The table holds 11 crystals that contain bismuth. It lists their Debye temperature and shear modulus. The unnamed code was used to compute these with PBEsol.

```
crystal         structure  elastic Debye temperature (K)  shear modulus (GPa)
Mg2BiSb3O12          Cmm2                          534.6                 86.2
Ca6PbBiN2           Fm-3m                          342.3                 43.5
Al2In2BiP3           Amm2                          280.7                 29.5
In2Ag3BiO6           C2/m                          254.8                 27.2
LaNiBi       half-Heusler                          244.9                 42.4
BaSrLi2Bi2          P-3m1                          209.7                 23.8
Sr2ZnBiP           P2_1/m                          203.2                 19.4
AlGaBi2              P3m1                          187.3                 21.5
AlGaBi2               R3m                          187.2                 21.4
NaMgBi             P4/nmm                          180.7                 13.8
Ga2In2Bi3As          Pmm2                          168.2                 17.8
```

The shear modulus mostly grows with the Debye temperature. A few crystals may break this pattern. An exception: Al2In2BiP3 has a Debye temperature of 280.7 K, above the 244.9 K of LaNiBi. Its shear modulus, 29.5 GPa, is lower than the 42.4 GPa of LaNiBi. The highest shear modulus belongs to Mg2BiSb3O12, with 86.2 GPa. The lowest belongs to NaMgBi, with 13.8 GPa. Some of these crystals exist only on paper. Whether all of them can be made is not shown by such calculations.